Here you will find calculated values of the distance to the site's neighbours and change in volume per atom for 7 point defects in crystals that contain phosphorus. The calculations were done with PBE in Quantum ESPRESSO 7.5.

```
crystal     crystal structure                                                             defect  mean distance to neighbours (Å)  change in volume (%)
GaAlP2                  P-4m2                                         Mg-doped, cell of 24 atoms                            2.511                  1.47
MoP                   WC type                 12.5% Se, −0.8% biaxial strain in the (0001) plane                            2.516                  0.90
In2PN                   P-4m2                                         As-doped, cell of 32 atoms                            2.583                  0.74
AlIn4As3P2                R3m                                                           8.33% Cd                            2.598                 −0.46
NbP                      Imm2  Sn-doped, −3% biaxial strain in the (100) plane, cell of 36 atoms                            2.662                  1.22
Pb2PF                    R-3m                                                              25% S                            2.948                  0.40
In2SbP                   Pmm2                                                             25% Te                            2.958                  2.06
```

In2SbP with 25% Te has the largest change in volume per atom in this set, 2.06 %, while AlIn4As3P2 with 8.33% Cd has the smallest, −0.46 %. Knowing the distance to the site's neighbours of a crystal in this set does not tell you much about its change in volume per atom. The distance to the site's neighbours hardly separates As-doped In2PN (2.583 Å) from AlIn4As3P2 with 8.33% Cd (2.598 Å), whereas the change in volume per atom does: 0.74 % for As-doped In2PN and −0.46 % for AlIn4As3P2 with 8.33% Cd.